### Computed values of maximum atomic spin moments for crystals of the CdI2 type

Using LDA in Quantum ESPRESSO, the maximum atomic spin moments were calculated for 8 crystals of the CdI2 type, and these values make up the table below. The crystal structures used here had already been relaxed with rev-vdW-DF2 before these calculations were carried out. The mean atomic mass is included for comparison, and it is obtained from the chemical formula rather than from the calculations.

```
crystal  mean atomic mass (u)  max. spin moment of an atom (μB)
NiI2                    104.2                              0.00
CoI2                    104.2                              0.87
FeTe2                   103.7                              1.17
CrS2                     38.7                              2.05
CrSe2                    70.0                              2.29
FeI2                    103.2                              3.39
FeCl2                    42.2                              3.44
FeBr2                    71.9                              3.44
```

With a mean atomic mass of 103.7 u, FeTe2 is very close to FeI2 at 103.2 u, yet the maximum atomic spin moment of FeTe2 is 1.17 μB compared with 3.39 μB for FeI2. There is a tendency in the table for a higher mean atomic mass to go together with a smaller maximum atomic spin moment, even if not every crystal fits it. One exception can be seen when comparing FeBr2 with CrS2. Although FeBr2 has the higher mean atomic mass (71.9 u against 38.7 u), its maximum atomic spin moment of 3.44 μB is larger than that of CrS2, which is 2.05 μB.